For this exercise we take 9 crystals of space group Cmce and tabulate their formation energy and volume per atom, values that were calculated with r2SCAN using VASP. The mean atomic mass in the table is not a result of the calculations but follows directly from the formula.

```json
[
  {"crystal": "RuGe2", "formation energy (eV/atom)": -0.065, "mean atomic mass (u)": 82.1, "volume per atom (Å³)": 16.162},
  {"crystal": "NiGe2", "formation energy (eV/atom)": -0.100, "mean atomic mass (u)": 68.0, "volume per atom (Å³)": 14.821},
  {"crystal": "PdGe2", "formation energy (eV/atom)": -0.153, "mean atomic mass (u)": 83.9, "volume per atom (Å³)": 17.379},
  {"crystal": "Hf2Ni3Si4", "formation energy (eV/atom)": -0.761, "mean atomic mass (u)": 71.7, "volume per atom (Å³)": 13.233},
  {"crystal": "SrVP2", "formation energy (eV/atom)": -0.843, "mean atomic mass (u)": 50.1, "volume per atom (Å³)": 23.583},
  {"crystal": "Ca2IrO4", "formation energy (eV/atom)": -2.222, "mean atomic mass (u)": 48.1, "volume per atom (Å³)": 12.731},
  {"crystal": "Ca2RhO4", "formation energy (eV/atom)": -2.278, "mean atomic mass (u)": 35.3, "volume per atom (Å³)": 12.438},
  {"crystal": "LaTeO", "formation energy (eV/atom)": -2.642, "mean atomic mass (u)": 94.2, "volume per atom (Å³)": 23.740},
  {"crystal": "Sr2SnO4", "formation energy (eV/atom)": -2.676, "mean atomic mass (u)": 51.1, "volume per atom (Å³)": 14.946}
]
```

Broadly speaking, the crystals with a higher mean atomic mass are also those with a larger volume per atom, though the link is a tendency rather than a rule. A case that runs against it is Hf2Ni3Si4, whose mean atomic mass of 71.7 u exceeds the 50.1 u of SrVP2, while its volume per atom of 13.233 Å³ is smaller than the value for SrVP2, 23.583 Å³. A similar mean atomic mass does not guarantee a similar volume per atom. For SrVP2 and Sr2SnO4 the mean atomic mass is 50.1 u and 51.1 u, but the volume per atom is 23.583 Å³ and 14.946 Å³. The volume per atom ranges from 12.438 Å³ for Ca2RhO4 up to 23.740 Å³ for LaTeO.